For 15 crystals of space group Cmc2_1, I calculated density and volume per atom with PBEsol in Quantum ESPRESSO, and the table collects them.

| crystal | density (g/cm³) | volume per atom (Å³) |
|---|---|---|
| HfSi2C3 | 6.36 | 11.77 |
| Sc2GaN3 | 4.49 | 12.42 |
| BaSrCdP2 | 4.81 | 27.60 |
| Al2GaN3 | 4.25 | 10.78 |
| AlB2N3 | 3.49 | 7.19 |
| Hf3N2O3 | 9.19 | 13.81 |
| Sc2NbO5 | 4.23 | 12.89 |
| RbKS3 | 2.68 | 27.36 |
| Zn3SO2 | 5.20 | 13.84 |
| Al4CO4 | 2.71 | 12.50 |
| MoP2 | 6.09 | 14.34 |
| NaSi2N3 | 3.15 | 10.64 |
| Si2Sb2O | 4.50 | 23.28 |
| Li2La2Si2Ge | 4.85 | 20.57 |
| GaCuO2 | 6.05 | 11.35 |

There's no obvious connection between volume per atom and density in these numbers. Density is the mean atomic mass divided by the volume per atom. With mass in u and volume in Å³, multiplying by 1.6605 gives g/cm³. For the 5 entries that contain nitrogen, the mean volume per atom comes to 10.97 Å³. The remaining crystals average 17.55 Å³.